# Formation energy and mean nearest-neighbour distance for crystals that contain lanthanum

The following formation energy and mean nearest-neighbour distance of 7 crystals that contain lanthanum come from calculations I ran in VASP 6.6.1 with r2SCAN.

```
crystal               formation energy (eV/atom)  mean nearest-neighbour distance (Å)
La2MgAu2Sn (P3m1)                          -0.76                                2.930
KLaZr2O6 (Amm2)                            -3.54                                2.194
LaLuSc2O6 (P-3m1)                          -3.79                                2.114
Ba2LaVCu2O8 (P4/mmm)                       -2.51                                2.088
LaAl2BiO6 (P4_2/mcm)                       -2.98                                2.020
La2LuAl3O9 (P-3m1)                         -3.60                                2.019
LaB2BrO4 (P-1)                             -2.93                                1.686
```

La2MgAu2Sn has the highest formation energy in the table, at -0.76 eV/atom, and LaLuSc2O6 the lowest, at -3.79 eV/atom. I see no clear relation between formation energy and mean nearest-neighbour distance in this table.